**The calculated formation energy and band gap on the k-point mesh of a set of crystals of space group Fm-3m**

Using PBE+U in VASP 6.6.1, we calculated the formation energy and band gap on the k-point mesh of 9 crystals of space group Fm-3m, and the results are collected in the table below. Zero stands for any gap under 0.1 eV.

```
crystal     formation energy (eV/atom)  gap on the k-point mesh (eV)
Hf3MnO4F6                       -3.783                          3.54
Ti3MnO4F6                       -3.274                          2.64
Cs2KCrF6                        -3.138                          4.26
Ca2HfMnO6                       -3.099                          2.31
Rb2KFeF6                        -2.956                          4.15
Ba2MnCrO6                       -2.448                          0.00
Ca2NiMoO6                       -2.438                          2.63
Gd9In14Co7                      -0.284                          0.00
Eu6Zn15Os8                       0.085                          0.00
```

The formation energy spans the range from -3.783 eV/atom for Hf3MnO4F6 to 0.085 eV/atom for Eu6Zn15Os8. On the whole, crystals with a higher formation energy have a smaller band gap on the k-point mesh, though the rule is not strict. One pair that breaks the pattern is Cs2KCrF6 and Hf3MnO4F6. Although Cs2KCrF6 has a higher formation energy (-3.138 eV/atom, compared with -3.783 eV/atom for Hf3MnO4F6), its band gap on the k-point mesh is larger (4.26 eV, compared with 3.54 eV). Rb2KFeF6 and Ti3MnO4F6 break the pattern too: Rb2KFeF6 has the higher formation energy (-2.956 eV/atom against -3.274 eV/atom), yet its band gap on the k-point mesh, at 4.15 eV, is larger than that of Ti3MnO4F6 (2.64 eV).